Calculated density and lattice parameter a of crystals with the cubic perovskite structure

Calculated values of the density and lattice parameter a for 18 crystals with the cubic perovskite structure are summarized below. The calculations used PBE as implemented in VASP. The mean atomic mass in the table is not a result of the calculations but follows directly from the formula.

| crystal | density (g/cm³) | mean atomic mass (u) | a (Å) |
|---|---|---|---|
| BaGeO3 | 6.8 | 52 | 3.982 |
| CaHfO3 | 6.4 | 53 | 4.101 |
| RbNiF3 | 4.8 | 40 | 4.122 |
| NdRuO3 | 7.9 | 59 | 3.958 |
| CsSrI3 | 3.7 | 120 | 6.478 |
| KCoF3 | 3.7 | 31 | 4.106 |
| BaInF3 | 4.7 | 62 | 4.786 |
| MgHfO3 | 6.2 | 50 | 4.069 |
| KFeF3 | 3.5 | 30 | 4.159 |
| CsSnBr3 | 4.0 | 98 | 5.910 |
| LaAlO3 | 6.4 | 43 | 3.811 |
| CsSrF3 | 4.1 | 56 | 4.831 |
| CaPbO3 | 6.4 | 59 | 4.249 |
| GdAlO3 | 7.4 | 46 | 3.737 |
| RuBiO3 | 9.4 | 72 | 3.981 |
| GaInO3 | 6.8 | 47 | 3.853 |
| YCoO3 | 6.2 | 39 | 3.734 |
| BaLiF3 | 5.1 | 40 | 4.030 |

Among these crystals, CsSrI3 has the largest lattice parameter a, 6.478 Å, and YCoO3 the smallest, 3.734 Å. As a rule, though not without exceptions, the crystals with the higher densities show the smaller lattice parameters a.

An example that departs from the trend is BaGeO3. Its density of 6.8 g/cm³ lies above the 6.2 g/cm³ of YCoO3, yet its lattice parameter a is larger: 3.982 Å against 3.734 Å. A mean lattice parameter a of 5.740 Å is found for the 3 crystals that contain caesium, compared with 4.045 Å for the rest.